## Calculated ionisation energy, electron affinity and band gap of sheets that contain selenium

Using VASP 6.6.1 at the HSE03 level, we have calculated the ionisation energy, electron affinity and band gap of 13 sheets that contain selenium. The results are collected in the table below. The geometries used here were obtained from earlier relaxations with PBE+D3(BJ).

| crystal | form | ionisation energy (eV) | electron affinity (eV) | band gap (eV) |
|---|---|---|---|---|
| Y2Se3 | 2 layers | 6.937 | 4.56 | 2.38 |
| SnSeS | single layer | 6.564 | 5.11 | 1.44 |
| SnSe2 | 4 layers | 6.250 | 5.23 | 1.02 |
| GeSn3Se8 | 2 layers | 6.237 | 5.50 | 0.73 |
| GeSnSe2S2 | 3 layers | 6.132 | 5.45 | 0.68 |
| HfSeS | 2 layers | 6.130 | 4.96 | 1.17 |
| GaInSeS | 4 layers | 5.923 | 4.48 | 1.44 |
| GaInSe2 | 2 layers | 5.896 | 4.12 | 1.78 |
| ZrHfSe4 | single layer | 5.894 | 4.97 | 0.92 |
| InSe | 3 layers | 5.781 | 4.42 | 1.36 |
| WSe2 | single layer | 5.392 | 3.35 | 2.04 |
| Sb2Se3 | 3 layers | 5.253 | 4.16 | 1.09 |
| MoSe2 | 4 layers | 5.238 | 4.04 | 1.20 |

In broad terms, the electron affinity tends to be larger where the ionisation energy is higher. Y2Se3 and GeSnSe2S2 run counter to this tendency. The ionisation energy of Y2Se3 (6.937 eV) exceeds that of GeSnSe2S2 (6.132 eV), whereas the electron affinity of Y2Se3 (4.56 eV) is smaller than that of GeSnSe2S2 (5.45 eV).